For 9 crystals that contain germanium, the table gives the net spin moment per atom outside the frozen 4f shells, formation energy and volume per atom. The values come from calculations with PBE+U, carried out in VASP. The formula alone fixes the mean atomic mass listed in the table.

```
crystal	structure	net moment per atom, without frozen 4f (μB)	formation energy (eV/atom)	volume per atom (Å³)	mean atomic mass (u)
SmGd2Ge2Pb3	Cmcm	0.00	-0.425	26.6	153.96
Pr2Eu2Mg7Ge6	C2/m	0.83	-0.531	23.8	70.10
SmEu2Ru2Ge2	Pbcm	2.00	-0.417	23.1	114.53
Eu2HoRh2Ge3	Cmcm	1.77	-0.726	22.4	111.57
EuHoFeGe2	C2/m	0.00	-0.548	21.9	103.60
Eu2TmZn4Ge4	Immm	1.28	-0.453	20.5	93.17
EuDy3Pd4Ge4	Pmmn	0.59	-0.925	20.2	112.97
GdErIr2Ge4	Immm	0.00	-0.766	19.3	124.93
Pr2MnGe2O8	Imm2	0.00	-2.826	13.5	46.92
```

Of all crystals in the table, SmEu2Ru2Ge2 has the highest formation energy, at −0.417 eV/atom. The lowest formation energy belongs to Pr2MnGe2O8, at −2.826 eV/atom. Where the formation energy is higher, the volume per atom is usually larger too.

Eu2TmZn4Ge4 and Eu2HoRh2Ge3 form an exception. The formation energy of Eu2TmZn4Ge4 (−0.453 eV/atom) is higher than that of Eu2HoRh2Ge3 (−0.726 eV/atom). Even so, the volume per atom of Eu2TmZn4Ge4 (20.5 Å³) is smaller than that of Eu2HoRh2Ge3 (22.4 Å³). A mean formation energy of −0.600 eV/atom holds for the 6 crystals that contain europium. The rest have a mean of −1.339 eV/atom.